Effective hole mass and effective electron mass, calculated with rev-vdW-DF2 in VASP, for 9 sheets that contain selenium. Values are below.

| crystal | form | hole mass (mₑ) | electron mass (mₑ) |
|---|---|---|---|
| HfPt3Te4Se4 | single layer | 0.41 | 0.213 |
| PbSe | single layer | 0.13 | 0.122 |
| PdPtSe2S2 | 2 layers | 1.17 | 0.583 |
| GaInSeS | 3 layers | 2.74 | 0.393 |
| Sn2TeSe | 2 layers | 0.09 | 0.121 |
| WSeS | 4 layers | 0.73 | 0.564 |
| W2Te3Se | single layer | 0.46 | 0.404 |
| BiSb5Te7Se2 | single layer | 0.35 | 0.110 |
| W2TeSe2S | 2 layers | 0.52 | 0.486 |

Trend: larger effective hole mass, larger effective electron mass. It holds for most rows, not all. GaInSeS is an exception with respect to WSeS. Its effective hole mass is larger (2.74 mₑ against 0.73 mₑ), but its effective electron mass is smaller (0.393 mₑ against 0.564 mₑ). PdPtSe2S2 has the largest effective electron mass in the table, 0.583 mₑ. BiSb5Te7Se2 has the smallest, 0.110 mₑ.